We calculated the density, formation energy and volume per atom of 14 crystals of space group Pm that contain cobalt with PBEsol, running the calculations in the unnamed code. The table gathers the results.

```
crystal       density (g/cm³)  formation energy (eV/atom)  volume per atom (Å³)
MnCo2Ni6Pd3              9.93                      0.0203                  11.8
Co10NiPd5               10.31                      0.0571                  11.9
CoRu                    11.17                      0.1734                  11.9
CoNi6PtSi8               7.09                     -0.6157                  12.2
Nb3CoNi4Si4              7.47                     -0.6806                  12.7
Ti4CoNi3Si4              5.85                     -0.9066                  12.8
Ti3Al5Co4                5.39                     -0.3804                  13.2
CoNi2RuGe4               8.80                     -0.3294                  13.4
TiNb2Al5Co4              6.18                     -0.3000                  13.5
Co2CuAg2Ir7             17.63                      0.1835                  13.7
CoPd3Si4                 7.43                     -0.6244                  13.7
V3Co3Si2GeSn             6.93                     -0.3182                  13.8
Cd3CoO4                  6.49                     -0.8817                  14.7
Co3Mo3Si2Sn2             8.39                     -0.1233                  15.0
```

For formation energy, the table runs from -0.9066 eV/atom for Ti4CoNi3Si4 up to 0.1835 eV/atom for Co2CuAg2Ir7. A crystal with a higher density will, more often than not, also have a higher formation energy. Not every pair follows this rule. Nb3CoNi4Si4 has a higher density than TiNb2Al5Co4 (7.47 g/cm³ against 6.18 g/cm³), yet its formation energy is lower: -0.6806 eV/atom against -0.3000 eV/atom. A mean formation energy of -0.5448 eV/atom for the 6 crystals that contain silicon stands against -0.1822 eV/atom for all the others.